**Titanium vacancies in crystals that contain nitrogen and their outward shift of the neighbours and maximum shift of a host atom**

For 8 titanium vacancies in crystals that contain nitrogen, the table gives outward shift of the neighbours and maximum shift of a host atom. The values come from GFN1-xTB calculations run in tblite 0.8.0.

| crystal | crystal structure | defect | mean outward shift of neighbours (Å) | max. shift of a host atom (Å) |
|---|---|---|---|---|
| Ti4C3N | Pm-3m | Ti vacancy (next to 6 C), cell of 31 atoms | 0.04 | 0.0 |
| Ti6CN5 | P2/m | Ti vacancy (site 3 of 4), cell of 23 atoms | 0.08 | 0.1 |
| Ti3CN2 | P2_1/m | Ti vacancy (next to 2 C and 4 N), cell of 23 atoms | 0.09 | 0.1 |
| Ti2CN | R-3m | Ti vacancy, cell of 27 atoms | 0.10 | 0.1 |
| HfTi3N4 | P4/mmm | Ti vacancy (site 1 of 2), cell of 31 atoms | 0.10 | 0.2 |
| Ti4CN3 | Cmmm | Ti vacancy (next to 1 C and 5 N), cell of 31 atoms | 0.11 | 0.1 |
| Ti8N5 | P-4m2 | Ti vacancy (site 3 of 4), cell of 25 atoms | 0.13 | 0.2 |
| HfTi3C2N2 | P4/mmm | Ti vacancy (next to 2 C and 4 N), cell of 31 atoms | 0.15 | 0.2 |

The largest outward shift of the neighbours in the table belongs to the Ti vacancy in HfTi3C2N2, at 0.15 Å, and the smallest to the Ti vacancy in Ti4C3N, at 0.04 Å. Crystals with a larger maximum shift of a host atom mostly have a larger outward shift of the neighbours as well. Compare the Ti vacancy in HfTi3N4 with the Ti vacancy in Ti4CN3. The Ti vacancy in HfTi3N4 has the larger maximum shift of a host atom, 0.2 Å against 0.1 Å, and still its outward shift of the neighbours of 0.10 Å is smaller than the 0.11 Å of the Ti vacancy in Ti4CN3.